The maximum gap near the Fermi level and maximum atomic spin moment of point defects in crystals that contain oxygen

Using VASP 6.6.1 with PBE+rVV10L, the maximum gap near the Fermi level and maximum atomic spin moment were calculated for 15 point defects in crystals that contain oxygen, and the results are gathered in the table. The crystal structures had been relaxed beforehand with PBEsol.

\begin{tabular}{lrrrr}
\hline
crystal & crystal structure & defect & max. gap near the Fermi level (eV) & max. spin moment of an atom (μB) \\
\hline
Mg2HfSiO6 & R3 & Mg-on-Si antisite, cell of 40 atoms & 4.926 & 0.2 \\
Sc2AlGaO6 & R3 & Sc vacancy (site 2 of 2), cell of 39 atoms & 4.307 & 0.3 \\
Y2AlGaO6 & R3 & Hf-doped, cell of 40 atoms & 3.909 & 0.3 \\
ZrHfSi2O8 & I-4m2 & Si vacancy (site 1 of 2), cell of 35 atoms & 3.801 & 0.7 \\
LaYO3 & P3m1 & Cd-doped, cell of 30 atoms & 3.693 & 0.1 \\
Al3InO6 & R3 & Al vacancy (site 1 of 3), cell of 39 atoms & 3.392 & 0.3 \\
HfSi3O8 & C2 & N-doped, cell of 24 atoms & 3.364 & 0.5 \\
TiZnO3 & R3c & 25\% Al & 2.879 & 0.4 \\
KClO3 & P2\_1/m & Cl vacancy, cell of 39 atoms & 2.633 & 0.3 \\
SiGeN2O & P2\_1 & 25\% S & 1.122 & 0.3 \\
ZrHfGe2O8 & I-4 & P-doped, cell of 24 atoms & 1.096 & 0.1 \\
MgGaInO4 & R3m & 25\% N & 0.639 & 0.6 \\
KCuO & I4/mmm & Cu interstitial, cell of 37 atoms & 0.552 & 0.2 \\
Na2Mn3O7 & P-1 & H-doped, cell of 24 atoms & 0.508 & 3.3 \\
W3MoO12 & P4mm & 8.33\% N & 0.301 & 0.3 \\
\hline
\end{tabular}

Of all entries, the Mg-on-Si antisite in Mg2HfSiO6 shows the largest maximum gap near the Fermi level, 4.926 eV, and W3MoO12 with 8.33% N the smallest, 0.301 eV. For these crystals, the maximum gap near the Fermi level and the maximum atomic spin moment appear to vary independently of each other. Of the crystals in the table, 3 contain aluminium. Their mean maximum gap near the Fermi level is 3.869 eV, against 2.126 eV for the others.